Table of outward shift of the neighbours, maximum shift of a host atom and defect formation energy for point defects in crystals that contain zirconium

For 10 point defects in crystals that contain zirconium we calculated the outward shift of the neighbours, maximum shift of a host atom and defect formation energy with PBEsol in VASP, and the results are gathered in the table below.

| crystal | crystal structure | defect | mean outward shift of neighbours (Å) | max. shift of a host atom (Å) | defect formation energy (eV) |
|---|---|---|---|---|---|
| ZrHf3O8 | P-42m | Hf vacancy (site 2 of 2), cell of 23 atoms | 0.075 | 0.262 | 16.72 |
| Zr6C5N | P-3m1 | Zr vacancy (site 1 of 3), cell of 35 atoms | 0.139 | 0.152 | 7.33 |
| ZrHf2W3N6 | P-6 | Hf vacancy (site 2 of 2), cell of 35 atoms | 0.108 | 0.125 | 4.72 |
| ZrTa7C8 | I4/mmm | Ta vacancy (site 2 of 3), cell of 31 atoms | 0.023 | 0.078 | 4.63 |
| Zr2HfTiN4 | Pmm2 | Zr vacancy (site 2 of 2), cell of 31 atoms | 0.022 | 0.085 | 3.60 |
| ZrTiN2 | Pmmn | N vacancy (next to 4 Ti and 2 Zr), cell of 31 atoms | 0.100 | 0.143 | 3.13 |
| Zr3Ni3Sb4 | I-43d | Ni vacancy, cell of 39 atoms | -0.058 | 0.088 | 1.30 |
| ZrMoN2 | P-6m2 | Mo vacancy, −0.5% biaxial strain in the (0001) plane, cell of 35 atoms | 0.127 | 0.147 | 0.67 |
| ZrCuSiP | P4/nmm | P-on-Si antisite, cell of 32 atoms | -0.005 | 0.032 | -0.29 |
| ZrWC2 | R-3m | Zr-on-W antisite, cell of 28 atoms | 0.058 | 0.062 | -1.62 |

The Zr vacancy in Zr6C5N shows the largest outward shift of the neighbours in this set, 0.139 Å, and the Ni vacancy in Zr3Ni3Sb4 the smallest, -0.058 Å. As a rule of thumb for this table, a larger outward shift of the neighbours goes along with a larger maximum shift of a host atom, though not in every case. The tendency does not hold for the Zr-on-W antisite in ZrWC2 and the Ni vacancy in Zr3Ni3Sb4. Although the outward shift of the neighbours of the Zr-on-W antisite in ZrWC2 is larger (0.058 Å against -0.058 Å), its maximum shift of a host atom is smaller than that of the Ni vacancy in Zr3Ni3Sb4 (0.062 Å against 0.088 Å). A further exception is found in the Hf vacancy in ZrHf2W3N6 and the Hf vacancy in ZrHf3O8, where the Hf vacancy in ZrHf2W3N6 has the larger outward shift of the neighbours of the two (0.108 Å versus 0.075 Å) while its maximum shift of a host atom (0.125 Å) is smaller than that of the Hf vacancy in ZrHf3O8 (0.262 Å). For the 5 crystals that contain nitrogen, the outward shift of the neighbours averages 0.099 Å, whereas the other crystals come to 0.019 Å on average.